## Calculated density, maximum zone-centre phonon frequency without LO shift and mean nearest-neighbour distance of crystals of two elements

For 8 crystals of two elements, the density, maximum zone-centre phonon frequency without LO shift and mean nearest-neighbour distance were calculated with WC, using GPAW. The results are gathered in the table below. We should keep in mind that the mean atomic mass is taken from the formula. It is not a calculated result.

\begin{tabular}{lrrrrr}
\hline
crystal & structure & density (g/cm³) & max. phonon at Γ, no LO shift (cm⁻¹) & mean atomic mass (u) & mean nearest-neighbour distance (Å) \\
\hline
Na3Au & Fm-3m & 4.62 & 166.28 & 66.5 & 3.14 \\
GaCo & CsCl type & 9.14 & 238.96 & 64.3 & 2.48 \\
MgMn & CsCl type & 4.22 & 293.27 & 39.6 & 2.73 \\
CdAg & CsCl type & 10.10 & 137.68 & 110.1 & 2.87 \\
PtS & P4\_2/mmc & 10.24 & 472.02 & 113.6 & 2.31 \\
TaPt & CsCl type & 18.72 & 34.18 & 188.0 & 2.79 \\
InN & wurtzite & 6.93 & 564.04 & 64.4 & 2.15 \\
AlP & zinc blende & 2.35 & 434.63 & 29.0 & 2.37 \\
\hline
\end{tabular}

The density of TaPt, 18.72 g/cm³, is the highest in the table, while that of AlP, 2.35 g/cm³, is the lowest. Crystals with a higher density tend to have a higher mean atomic mass as well.

GaCo and Na3Au are one example that goes against this tendency. GaCo has the higher density (9.14 g/cm³ against 4.62 g/cm³), but its mean atomic mass is lower: 64.3 u against 66.5 u. Density is the mean atomic mass divided by the volume per atom. The atoms of Na3Au are heavier than those of GaCo, but they also take up more room, 23.9 Å³ against 11.7 Å³, and this is why Na3Au ends up less dense.